## Density and mean nearest-neighbour distance across crystals with the rock-salt structure

Computed with r2SCAN+rVV10 (VASP): density and mean nearest-neighbour distance for 10 crystals with the rock-salt structure. The mean atomic mass needs no calculation, just the formula.

```
crystal,mean atomic mass (u),density (g/cm³),mean nearest-neighbour distance (Å)
MgS,28.2,2.69,2.590
PbTe,167.4,8.13,3.246
GeTe,100.1,6.30,2.976
KH,20.1,1.50,2.807
SnS,75.4,5.19,2.890
SiC,20.0,4.09,2.011
LiBr,43.4,3.58,2.720
CaO,28.0,3.38,2.397
LaP,84.9,5.10,3.025
SnTe,123.2,6.45,3.166
```

The mean atomic mass and the mean nearest-neighbour distance tend to move together: higher mean atomic mass, larger mean nearest-neighbour distance. Compare MgS and KH: the mean atomic mass of MgS is higher (28.2 u against 20.1 u), while its mean nearest-neighbour distance is smaller (2.590 Å against 2.807 Å). The mean nearest-neighbour distance grows steadily down the group: GeTe 2.976 Å, SnTe 3.166 Å, PbTe 3.246 Å.